Volume per atom and maximum atomic spin moment of crystals of space group C222: calculated values

This table gives calculated values of the volume per atom and maximum atomic spin moment for 10 crystals of space group C222. The calculations used PBEsol and were carried out in the unnamed plane-wave code.

| crystal | volume per atom (Å³) | max. spin moment of an atom (μB) |
|---|---|---|
| TiNbGe2O8 | 11.5 | 0.24 |
| HfTiNb2O8 | 12.9 | 0.43 |
| V2Zn3Al3 | 14.1 | 0.57 |
| HfTiTa2O8 | 12.9 | 0.68 |
| HfTiV2O8 | 11.6 | 0.76 |
| Mg4CoNi | 16.6 | 0.81 |
| Mg12Co5Ni | 16.6 | 1.09 |
| V2Zn5In | 15.1 | 1.98 |
| Fe2TeSe | 21.5 | 2.36 |
| Mn2TeSe | 25.6 | 3.86 |

Of all the entries, Mn2TeSe shows the largest volume per atom (25.6 Å³), while TiNbGe2O8 shows the smallest volume per atom (11.5 Å³). In general, the maximum atomic spin moment tends to be larger where the volume per atom is larger. V2Zn3Al3 and HfTiV2O8 do not follow the tendency. The volume per atom is 14.1 Å³ for V2Zn3Al3 and 11.6 Å³ for HfTiV2O8, so larger for V2Zn3Al3, while the maximum atomic spin moment of V2Zn3Al3 (0.57 μB) is smaller than that of HfTiV2O8 (0.76 μB). The 4 crystals that contain oxygen have a mean volume per atom of 12.2 Å³, while the remaining crystals have a mean of 18.2 Å³.